**Mean nearest-neighbour distance and formation energy of crystals that contain silicon**

This table covers 13 crystals that contain silicon. For each, it gives the mean nearest-neighbour distance and formation energy, calculated with PET-MAD-S 1.6 in UPET 0.3.1.

```json
[
  {"crystal": "ZrSi4GeN8", "structure": "R3m", "mean nearest-neighbour distance (Å)": 1.863, "formation energy (eV/atom)": -0.86},
  {"crystal": "Si8GeSnC10", "structure": "Pm", "mean nearest-neighbour distance (Å)": 1.898, "formation energy (eV/atom)": -0.10},
  {"crystal": "ZrSi4C5", "structure": "P3m1", "mean nearest-neighbour distance (Å)": 1.916, "formation energy (eV/atom)": -0.18},
  {"crystal": "ZrSi2C3", "structure": "P6_3mc", "mean nearest-neighbour distance (Å)": 1.931, "formation energy (eV/atom)": -0.11},
  {"crystal": "Si12Ge3C", "structure": "I-4m2", "mean nearest-neighbour distance (Å)": 2.233, "formation energy (eV/atom)": 0.12},
  {"crystal": "Au2SiPbS4", "structure": "I222", "mean nearest-neighbour distance (Å)": 2.296, "formation energy (eV/atom)": -0.47},
  {"crystal": "VSi2", "structure": "P6_422", "mean nearest-neighbour distance (Å)": 2.465, "formation energy (eV/atom)": -0.46},
  {"crystal": "Ti3TaSi8", "structure": "Cm", "mean nearest-neighbour distance (Å)": 2.478, "formation energy (eV/atom)": -0.50},
  {"crystal": "HfTi3Si8", "structure": "Amm2", "mean nearest-neighbour distance (Å)": 2.495, "formation energy (eV/atom)": -0.54},
  {"crystal": "ZrPtSi2", "structure": "Pmc2_1", "mean nearest-neighbour distance (Å)": 2.548, "formation energy (eV/atom)": -0.62},
  {"crystal": "WSiGe", "structure": "C2/m", "mean nearest-neighbour distance (Å)": 2.608, "formation energy (eV/atom)": -0.07},
  {"crystal": "TaW3Si3Ge", "structure": "Pmm2", "mean nearest-neighbour distance (Å)": 2.613, "formation energy (eV/atom)": 0.11},
  {"crystal": "Cs2SiSe4", "structure": "C2/m", "mean nearest-neighbour distance (Å)": 2.670, "formation energy (eV/atom)": -1.05}
]
```

Here, knowing the mean nearest-neighbour distance says little about the formation energy. The formation energy ranges from -1.05 eV/atom for Cs2SiSe4 to 0.12 eV/atom for Si12Ge3C.